Calculated lattice parameter c and volume per atom for crystals of space group I4/m that contain tungsten

The table below gives the lattice parameter c and volume per atom of 7 crystals of space group I4/m that contain tungsten, calculated with EAM in LAMMPS 22 Jul 2025. One column is not a result of the calculations at all: the mean atomic mass is given by the formula.

| crystal | mean atomic mass (u) | c (Å) | volume per atom (Å³) |
|---|---|---|---|
| WMo4 | 113.53 | 3.1560 | 15.72 |
| W4Mo | 166.26 | 3.1657 | 15.88 |
| AgW4 | 168.65 | 3.1699 | 16.52 |
| Ta4W | 181.53 | 3.2612 | 17.51 |
| Pd4W | 121.90 | 3.9874 | 15.55 |
| Pt4W | 192.83 | 4.0070 | 15.66 |
| Au4W | 194.34 | 4.1496 | 17.37 |

In most cases, going to a crystal with a larger lattice parameter c also brings a higher mean atomic mass. A counterexample is Pd4W, which has a larger lattice parameter c than AgW4 (3.9874 Å against 3.1699 Å) and still a mean atomic mass that is lower (121.90 u against 168.65 u). If we sort the table by lattice parameter c, Au4W comes out on top with 4.1496 Å and WMo4 at the bottom with 3.1560 Å.